Using VASP with PBE, the density, volume per atom and Fermi velocity were calculated for 13 crystals of space group I4/mmm, and the results are collected in the table below.

```
crystal  density (g/cm³)  volume per atom (Å³)  mean Fermi velocity (×10⁵ m/s)
CoCu2               8.85                 11.63                            3.51
TiCo3               7.90                 11.81                            2.20
TiAl2Ir             8.27                 14.77                            2.74
SrN2                4.11                 15.57                            5.00
TiAl2W              7.59                 15.62                            4.29
W2Ge               15.59                 15.64                            3.99
TiW2               14.26                 16.13                            4.23
InPd3              10.94                 16.47                            6.18
Al2Ga               4.02                 17.04                           13.15
AlGa3               5.40                 18.17                           14.16
Zr2Cu               6.98                 19.51                            3.96
HgSb3               8.69                 27.04                            9.97
HgBi3              11.29                 30.42                            9.55
```

Looking at the volume per atom, the two ends of the range are HgBi3 with 30.42 Å³ and CoCu2 with 11.63 Å³. On the whole, the Fermi velocity tends to be higher where the volume per atom is larger. Zr2Cu departs from this tendency: its volume per atom is larger than that of SrN2 (19.51 Å³ against 15.57 Å³), yet its Fermi velocity is lower (3.96 ×10⁵ m/s against 5.00 ×10⁵ m/s). Likewise, HgBi3 does not follow the pattern when it is compared with AlGa3. With 30.42 Å³ for HgBi3 and 18.17 Å³ for AlGa3, HgBi3 has the larger volume per atom, but its Fermi velocity is lower (9.55 ×10⁵ m/s against 14.16 ×10⁵ m/s). The volumes from PBE are usually slightly above the measured ones, so the calculated densities are slightly below them.